Listed below are 8 crystals of two elements together with their c/a ratio, bulk modulus, density and shortest interatomic distance. These values were obtained from PBE calculations in the unnamed code.

```
crystal             c/a  bulk modulus (GPa)  density (g/cm³)  shortest distance (Å)
ZnF2 (rutile)     0.661                  93             4.69                   2.07
TiAl3 (I4/mmm)    2.241                 106             3.36                   2.72
NbAs (I4_1md)     3.382                 160             7.86                   2.63
NbP (I4_1md)      3.414                 187             6.43                   2.54
Ga2O3 (corundum)  2.694                 199             6.19                   1.95
MoP (P-6m2)       0.986                 215             7.25                   2.46
RuO2 (rutile)     0.690                 251             6.92                   1.96
BC5 (I-4m2)       4.540                 378             3.27                   1.53
```

In general, crystals with a higher bulk modulus have a smaller shortest interatomic distance, although the relation is not strict. One exception is NbAs, compared with ZnF2. Although the bulk modulus of NbAs is higher (160 GPa against 93 GPa), its shortest interatomic distance (2.63 Å) is larger than that of ZnF2 (2.07 Å). At 378 GPa, the bulk modulus of BC5 is the highest in this set. That of ZnF2, at 93 GPa, is the lowest. As is usual for PBE, the volumes are slightly larger than measured. The densities are correspondingly slightly too low.